We calculated the minimum direct gaps of 8 crystals that contain fluorine with PBE, using PySCF, and collect the results here. We took the structures as relaxed with PBEsol and did not relax them again. The mean atomic mass is not a result of the calculations. It follows directly from the formula.

```
crystal	structure	mean atomic mass (u)	minimum direct gap (eV)
MgF2	rutile	20.8	7.0
Ca3PF3	Pm-3m	29.7	2.3
ZnF2	rutile	34.5	3.6
CaCdF4	Cmmm	38.1	4.6
CsRbHfF6	P3m1	56.8	7.5
BaF2	fluorite	58.4	7.0
RbBr2F	P4/mmm	66.1	1.5
CsF	rock salt	76.0	5.9
```

The minimum direct gap spans from 1.5 eV for RbBr2F to 7.5 eV for CsRbHfF6. We see no clear trend linking the mean atomic mass to the minimum direct gap in this set.